**Table of change in volume per atom and distance to the site's neighbours for point defects in crystals that contain oxygen**

Calculations with MACE-MPA-0 in MACE were carried out for 9 point defects in crystals that contain oxygen, and the resulting change in volume per atom and distance to the site's neighbours are tabulated below.

| crystal | crystal structure | defect | change in volume (%) | mean distance to neighbours (Å) |
|---|---|---|---|---|
| Si2GeO6 | C2 | 4.17% H | −0.7 | 1.68 |
| Mg2GeO4 | P-3m1 | N-doped, cell of 28 atoms | 1.2 | 1.74 |
| GeO2 | P4_2/mnm | B-doped, cell of 24 atoms | 0.1 | 2.00 |
| HfSn3O8 | P2/m | Ga-doped, cell of 24 atoms | −1.8 | 2.02 |
| CaSnO3 | R-3 | 12.5% Ga | −1.0 | 2.07 |
| Mn3BiO8 | R-3m | F-doped, cell of 24 atoms | 2.2 | 2.12 |
| Mg3Zn2O5 | R-3m | In-doped, cell of 40 atoms | 2.6 | 2.20 |
| MgSiO3 | Cmcm | 25% Bi | 26.7 | 2.38 |
| BaTiO3 | R3m | Br-doped, cell of 35 atoms | 6.4 | 2.53 |

The distance to the site's neighbours mostly increases along with the change in volume per atom. This does not hold for N-doped Mg2GeO4 and CaSnO3 with 12.5% Ga. The change in volume per atom of N-doped Mg2GeO4 is larger, 1.2 % against −1.0 %, while its distance to the site's neighbours is smaller, 1.74 Å against 2.07 Å. For the 3 crystals that contain magnesium, the change in volume per atom averages 10.2 %. The remaining crystals average 0.9 %.